The table lists lattice parameter c and mean nearest-neighbour distance for 8 crystals of the NiAs type that contain nitrogen. I calculated all values with PET-OMat-S in UPET.

\begin{tabular}{lrr}
\hline
crystal & c (Å) & mean nearest-neighbour distance (Å) \\
\hline
FeN & 4.84 & 2.00 \\
MnN & 4.89 & 2.03 \\
AlN & 4.89 & 2.05 \\
GaN & 5.12 & 2.16 \\
CrN & 5.12 & 2.03 \\
TiN & 5.13 & 2.13 \\
InN & 5.71 & 2.38 \\
GdN & 6.08 & 2.51 \\
\hline
\end{tabular}

Of all entries, GdN has the largest mean nearest-neighbour distance (2.51 Å) and FeN the smallest (2.00 Å). The lattice parameter c and the mean nearest-neighbour distance tend to rise together in this table. CrN and AlN go against this. CrN has the larger lattice parameter c (5.12 Å against 4.89 Å), yet its mean nearest-neighbour distance is smaller: 2.03 Å against 2.05 Å.